## Crystals of space group P4/mmm that contain bromine and their entropy at 298 K, Poisson's ratio and band gap

For 9 crystals of space group P4/mmm that contain bromine, we calculated the entropy at 298 K, Poisson's ratio and band gap with PBEsol, running VASP 6.6.1. Here is what came out. Unlike the other columns, the mean atomic mass comes straight from the formula rather than from the calculations.

\begin{tabular}{lrrrr}
\hline
crystal & entropy at 298 K (J/(K·mol of atoms)) & mean atomic mass (u) & Poisson's ratio & band gap (eV) \\
\hline
Ag2BrCl & 50.3 & 82.77 & 0.42 & 0.396 \\
K2PdBr4 & 46.4 & 72.03 & 0.26 & 1.154 \\
LuBi2BrO4 & 28.7 & 92.10 & 0.26 & 1.206 \\
K2PtBr4 & 46.9 & 84.70 & 0.26 & 1.394 \\
Na2IBr & 47.1 & 63.20 & 0.27 & 3.752 \\
K2IBr & 51.9 & 71.25 & 0.28 & 4.007 \\
CsKBr2 & 56.0 & 82.95 & 0.29 & 4.057 \\
CsRbBr2 & 57.0 & 94.55 & 0.30 & 4.087 \\
RbKBr2 & 51.6 & 71.09 & 0.28 & 4.229 \\
\hline
\end{tabular}

On the whole, the entropy at 298 K follows the Poisson's ratio upward, although some crystals may not fit the trend. The trend does not hold for Ag2BrCl compared with K2IBr. With 0.42 against 0.28, Ag2BrCl has the higher Poisson's ratio, but its entropy at 298 K of 50.3 J/(K·mol of atoms) is lower than that of K2IBr, which is 51.9 J/(K·mol of atoms).

As usual for PBEsol, the band gaps here are likely smaller than what is measured.